## Calculated band gap, density, mean nearest-neighbour distance and effective hole mass of crystals of space group R-3m that contain nitrogen

For 8 crystals of space group R-3m that contain nitrogen, the band gap, density, mean nearest-neighbour distance and effective hole mass were calculated with PBE, using CP2K 2026.2, and the results are collected in the following table.

| crystal | band gap (eV) | density (g/cm³) | mean nearest-neighbour distance (Å) | hole mass (mₑ) |
|---|---|---|---|---|
| SnCN2 | 0.571 | 3.87 | 1.59 | 0.36 |
| TaCuN2 | 0.733 | 9.04 | 1.93 | 0.37 |
| YAlN2 | 0.706 | 5.13 | 2.22 | 0.44 |
| Y2ScGaN4 | 0.625 | 5.69 | 2.31 | 0.57 |
| YGaN2 | 1.601 | 6.30 | 2.28 | 0.66 |
| ScAl6InN8 | 1.371 | 4.79 | 2.09 | 0.69 |
| MgCN2 | 3.767 | 2.34 | 1.49 | 1.30 |
| Ba2IN | 1.147 | 5.28 | 3.06 | 1.70 |

The band gap ranges from 0.571 eV for SnCN2 to 3.767 eV for MgCN2. If the crystals are compared pairwise, the one with the larger band gap mostly also has the larger effective hole mass. An exception to this is found in TaCuN2 and Y2ScGaN4. The band gap of TaCuN2 is larger (0.733 eV against 0.625 eV), yet its effective hole mass is smaller, at 0.37 mₑ compared with 0.57 mₑ. Band gaps obtained with PBE tend to fall below the measured values. With PBE, volumes are usually slightly overestimated, and the densities slightly underestimated.